Point defects in crystals that contain cadmium: computed gap between filled and empty levels and outward shift of the neighbours

In the following table, 10 point defects in crystals that contain cadmium are compared by their gap between filled and empty levels and outward shift of the neighbours, each value calculated with r2SCAN in VASP 6.6.1.

```json
[
  {"crystal": "Al4CdP4Se", "crystal structure": "R3m", "defect": "P-on-Al antisite (site 1 of 4), cell of 40 atoms", "gap between filled and empty levels (eV)": 0.000, "mean outward shift of neighbours (Å)": -0.02},
  {"crystal": "ZnCd3SeS3", "crystal structure": "R3m", "defect": "Se-on-S antisite, cell of 32 atoms", "gap between filled and empty levels (eV)": 1.503, "mean outward shift of neighbours (Å)": 0.09},
  {"crystal": "MgZn2Cd3O6", "crystal structure": "P3m1", "defect": "O vacancy (site 5 of 6), cell of 35 atoms", "gap between filled and empty levels (eV)": 0.861, "mean outward shift of neighbours (Å)": -0.30},
  {"crystal": "MgZnCd3Te5", "crystal structure": "R3m", "defect": "Zn-on-Te antisite (next to 3 Cd and 1 Zn), cell of 30 atoms", "gap between filled and empty levels (eV)": 0.000, "mean outward shift of neighbours (Å)": -0.14},
  {"crystal": "Cd5Te2SeS2", "crystal structure": "R3m", "defect": "Se-on-S antisite (site 1 of 2), cell of 30 atoms", "gap between filled and empty levels (eV)": 0.470, "mean outward shift of neighbours (Å)": 0.08},
  {"crystal": "CdHgS2", "crystal structure": "P-4m2", "defect": "Hg-on-S antisite, cell of 32 atoms", "gap between filled and empty levels (eV)": 0.000, "mean outward shift of neighbours (Å)": 0.25},
  {"crystal": "TiCd2SnO6", "crystal structure": "R3", "defect": "Cd vacancy (site 1 of 2), cell of 39 atoms", "gap between filled and empty levels (eV)": 0.105, "mean outward shift of neighbours (Å)": 0.10},
  {"crystal": "Cd4SeS3", "crystal structure": "P3m1", "defect": "Cd vacancy (site 3 of 4), cell of 31 atoms", "gap between filled and empty levels (eV)": 0.000, "mean outward shift of neighbours (Å)": -0.10},
  {"crystal": "ZnCdTe2", "crystal structure": "P3m1", "defect": "Cd-on-Zn antisite, cell of 36 atoms", "gap between filled and empty levels (eV)": 1.258, "mean outward shift of neighbours (Å)": 0.14},
  {"crystal": "Zn2CdS3", "crystal structure": "P3m1", "defect": "Zn vacancy (site 1 of 2), cell of 23 atoms", "gap between filled and empty levels (eV)": 0.000, "mean outward shift of neighbours (Å)": -0.02}
]
```

Of all the entries, the Hg-on-S antisite in CdHgS2 reaches the largest outward shift of the neighbours and the O vacancy in MgZn2Cd3O6 the smallest outward shift of the neighbours, at 0.25 Å and -0.30 Å respectively. Comparing gap between filled and empty levels with outward shift of the neighbours across the table reveals no clear pattern.